## Calculated minimum direct gap, maximum zone-centre phonon frequency without LO shift, density and lattice parameter a: crystals of space group P3m1

Calculated minimum direct gap, maximum zone-centre phonon frequency without LO shift, density and lattice parameter a are given here for 15 crystals of space group P3m1. The method is r2SCAN+D4, and the program is the unnamed code.

\begin{tabular}{lrrrr}
\hline
crystal & minimum direct gap (eV) & max. phonon at Γ, no LO shift (cm⁻¹) & density (g/cm³) & a (Å) \\
\hline
NaInBr4 & 0.17 & 183.3 & 4.59 & 4.1560 \\
Ga3InTeSe3 & 0.28 & 295.6 & 5.23 & 3.8920 \\
AlInSbAs & 0.39 & 348.8 & 4.92 & 4.3155 \\
SrZnCdAs2 & 0.54 & 192.1 & 5.75 & 4.3419 \\
In2AsP & 0.56 & 330.9 & 5.19 & 4.2242 \\
GaInSeS & 1.07 & 312.7 & 4.81 & 3.8012 \\
Ga4TeSe2S & 1.10 & 318.9 & 4.89 & 3.8003 \\
Cd4SeS3 & 1.21 & 297.6 & 5.00 & 4.1871 \\
Ga2AsP & 1.22 & 378.7 & 4.80 & 3.9015 \\
InAlN2 & 1.42 & 730.6 & 5.50 & 3.2997 \\
Ga3InSe2S2 & 1.53 & 328.5 & 4.65 & 3.7388 \\
Al4Te2SeS & 1.75 & 457.1 & 3.59 & 3.8758 \\
Zn4SeS3 & 2.18 & 342.1 & 4.51 & 3.8418 \\
Al2AsP & 2.41 & 449.6 & 3.09 & 3.9229 \\
GaAlN2 & 3.48 & 727.6 & 4.79 & 3.1353 \\
\hline
\end{tabular}

The maximum zone-centre phonon frequency without LO shift and the minimum direct gap tend to rise together in this table. The tendency fails for AlInSbAs and Cd4SeS3. The maximum zone-centre phonon frequency without LO shift is 348.8 cm⁻¹ for AlInSbAs and 297.6 cm⁻¹ for Cd4SeS3. The minimum direct gap is 0.39 eV for AlInSbAs and 1.21 eV for Cd4SeS3, so that of AlInSbAs is smaller. The minimum direct gap ranges from 0.17 eV for NaInBr4 to 3.48 eV for GaAlN2.